## Table of densities of states near the Fermi level for crystals of space group R-3m

This table collects calculated densities of states near the Fermi level for 14 crystals of space group R-3m, obtained with rSCAN in VASP 6.6.1. A prior relaxation with PBEsol provided the crystal structures for these calculations. The mean atomic mass requires no calculation beyond the formula itself.

```
crystal     mean atomic mass (u)  DOS within 0.2 eV of the Fermi level (states/eV per atom)
ZrNb3N4                    53.25                                                       0.43
MgZrBi2                   133.37                                                       0.34
Zr2HfV2N5                  53.29                                                       0.49
MgZrAs2                    66.34                                                       0.17
Hf2Ta2NbC5                 87.18                                                       0.24
Cu5Pt                      85.47                                                       0.38
NbBiO2                     83.47                                                       0.75
Li4GaIn2Sb                 56.11                                                       0.29
Mg6BiAs3                   57.96                                                       0.06
ScNbC2                     40.47                                                       0.14
Al4NiRu                    44.62                                                       0.52
MgZrSb2                    89.76                                                       0.29
CuRu3                      91.69                                                       0.85
GdGa                      113.49                                                       0.65
```

Of all entries, CuRu3 has the highest density of states near the Fermi level, 0.85 states/eV per atom, and Mg6BiAs3 the lowest, 0.06 states/eV per atom. Sorting by mean atomic mass gives no clear order in density of states near the Fermi level.

Down one group, with everything else unchanged, the density of states near the Fermi level rises throughout: MgZrAs2 0.17 states/eV per atom, MgZrSb2 0.29 states/eV per atom, MgZrBi2 0.34 states/eV per atom. For the 4 crystals that contain magnesium, the mean density of states near the Fermi level comes to 0.21 states/eV per atom. The remaining crystals average 0.47 states/eV per atom.